### Table of crystals that contain indium with Fermi velocity and density of states near the Fermi level

The following table holds Fermi velocity and density of states near the Fermi level of 13 crystals that contain indium, as computed with LDA in SIESTA. We take structures that were relaxed beforehand with PBE, not with the method of these calculations. The mean atomic mass is not a calculated result. It follows directly from the formula.

| crystal | structure | mean Fermi velocity (×10⁵ m/s) | mean atomic mass (u) | DOS within 0.2 eV of the Fermi level (states/eV per atom) |
|---|---|---|---|---|
| InAuSb2 | R3m | 5.74 | 139 | 0.659 |
| InSn | P4/mmm | 11.11 | 117 | 0.488 |
| NaIn | CsCl type | 10.71 | 69 | 0.522 |
| InNi | CsCl type | 7.07 | 87 | 0.473 |
| NbInGeC | R3m | 5.65 | 73 | 0.452 |
| AlInTe2 | R-3m | 6.96 | 99 | 0.177 |
| ScInAg2 | Heusler | 6.15 | 94 | 0.411 |
| InBSb2 | R3m | 4.73 | 92 | 0.196 |
| InAu | P4/mmm | 12.00 | 156 | 0.303 |
| InCu | P4/mmm | 11.46 | 89 | 0.356 |
| KInPd | half-Heusler | 4.92 | 87 | 0.525 |
| YMgInAu | F-43m | 8.24 | 106 | 0.348 |
| InAg | P4/mmm | 11.83 | 111 | 0.361 |

For the density of states near the Fermi level, InAuSb2 leads the table with 0.659 states/eV per atom, and AlInTe2 comes last with 0.177 states/eV per atom. Comparing the mean atomic mass with the density of states near the Fermi level across the table reveals no clear pattern.